For 7 point defects in crystals that contain silicon, the maximum atomic spin moment, distance to the site's neighbours and change in volume per atom were computed at the r2SCAN level with VASP 6.6.1. The table gives the results.

| crystal | crystal structure | defect | max. spin moment of an atom (μB) | mean distance to neighbours (Å) | change in volume (%) |
|---|---|---|---|---|---|
| WSi2 | I4/mmm | 5.56% Fe | 3.1 | 2.62 | 0.47 |
| TiSiC2 | R3m | B-doped, cell of 28 atoms | 0.3 | 2.08 | 1.11 |
| Si | diamond | Co-doped, cell of 32 atoms | 0.9 | 2.26 | -0.96 |
| Si3N4 | I-43d | Bi-doped, cell of 28 atoms | 0.2 | 2.16 | 6.40 |
| Si3Sn3N8 | P-6 | In-doped, cell of 28 atoms | 0.2 | 2.08 | 4.55 |
| SiGe2 | C2/m | 12.5% Mn | 3.7 | 2.44 | 0.90 |
| SiGe | R3m | 25% Mn, +2.4% biaxial strain in the (0001) plane | 3.6 | 2.45 | -0.22 |

The change in volume per atom spans from -0.96 % for Co-doped Si to 6.40 % for Bi-doped Si3N4. Crystals with a larger change in volume per atom mostly have a smaller maximum atomic spin moment. SiGe2 with 12.5% Mn and Co-doped Si go against this tendency. SiGe2 with 12.5% Mn has the larger change in volume per atom (0.90 % against -0.96 %), yet its maximum atomic spin moment, 3.7 μB, is larger than that of Co-doped Si, 0.9 μB.